## Results for crystals that contain tellurium: formation energy, density and volume per atom

This table contains calculated values of formation energy, density and volume per atom for 16 crystals that contain tellurium. The calculations used rev-vdW-DF2 and were carried out in VASP 6.6.1. The mean atomic mass is not a calculated result. It follows directly from the chemical formula.

```
crystal      structure  formation energy (eV/atom)  mean atomic mass (u)  density (g/cm³)  volume per atom (Å³)
WTe3O12           Pmm2                     -1.0312                  47.4            6.588                 11.95
W3MoTeSe2S5         Pm                     -0.7658                  91.1            7.664                 19.74
CuTe         rock salt                      0.0133                  95.6            7.773                 20.42
Mo2Te3S          P-6m2                     -0.3936                 101.1            7.224                 23.24
VMoTe3Se         P-3m1                     -0.3590                 101.4            7.038                 23.94
ZrSn3Te3Se5       P3m1                     -0.4783                 102.1            6.032                 28.10
Zr2W2TeSe7        P3m1                     -0.7618                 102.5            7.297                 23.33
WMo3Te3Se5        P3m1                     -0.4571                 104.1            7.783                 22.21
VWTe2Se2         P-6m2                     -0.3663                 108.0            7.967                 22.51
Sn4Te6SeS         P3m1                     -0.0731                 112.6            6.324                 29.57
MoSnTe3Se         P3m1                     -0.1248                 112.7            6.894                 27.15
Nb3WTe7S            Pm                     -0.3886                 115.7            7.586                 25.32
HgSnTeS         Pmn2_1                     -0.1342                 119.7            6.472                 30.72
NbSnTe4           C2/m                     -0.2528                 120.3            6.714                 29.76
TaSnTe3Se         P3m1                     -0.1573                 126.9            7.499                 28.10
WTe2            Pmn2_1                     -0.0774                 146.3            9.332                 26.04
```

The largest volume per atom in the table belongs to HgSnTeS (30.72 Å³), the smallest to WTe3O12 (11.95 Å³). On the whole, mean atomic mass follows volume per atom. Entries with a larger volume per atom mostly show a higher mean atomic mass. Compare Sn4Te6SeS (volume per atom 29.57 Å³, mean atomic mass 112.6 u) with WTe2 (volume per atom 26.04 Å³, mean atomic mass 146.3 u). Here the crystal with the larger volume per atom has the lower mean atomic mass. Mean volume per atom: 28.90 Å³ for the 6 crystals that contain tin, 21.87 Å³ for the remaining crystals.